Each row is one of 10 crystals that contain zirconium, with its volume per atom, effective electron mass and minimum direct gap as calculated with PBE in VASP 6.6.1. Here the method is PBE, which usually gives slightly larger volumes than measured and therefore slightly low densities.

| crystal | structure | volume per atom (Å³) | electron mass (mₑ) | minimum direct gap (eV) |
|---|---|---|---|---|
| ZrSi5C6 | R3 | 11.331 | 0.49 | 1.910 |
| ZrGeO4 | Pmc2_1 | 11.863 | 0.47 | 2.189 |
| Zr5SiN8 | R-3m | 12.880 | 0.36 | 0.925 |
| CaZrO3 | I4/mcm | 13.454 | 0.86 | 3.742 |
| Ba2SrZrTi2O9 | Cmmm | 13.487 | 0.66 | 2.176 |
| MgZr2O5 | Cmcm | 13.742 | 1.54 | 4.409 |
| Ba2ZrSnO6 | Fm-3m | 14.909 | 0.45 | 3.746 |
| Zr3TiS8 | Amm2 | 20.191 | 0.21 | 0.539 |
| ZrSiSnO6 | P2 | 20.655 | 1.06 | 3.476 |
| ZrHfSe4 | P4/nbm | 24.077 | 0.56 | 0.377 |

Nothing in the table has a volume per atom above that of ZrHfSe4, 24.077 Å³, or below that of ZrSi5C6, 11.331 Å³. There is no obvious connection in this table between the volume per atom of a crystal and its effective electron mass. Similar volume per atom doesn't mean similar effective electron mass, as Ba2SrZrTi2O9 (13.487 Å³) and MgZr2O5 (13.742 Å³) show with an effective electron mass of 0.66 mₑ and 1.54 mₑ respectively.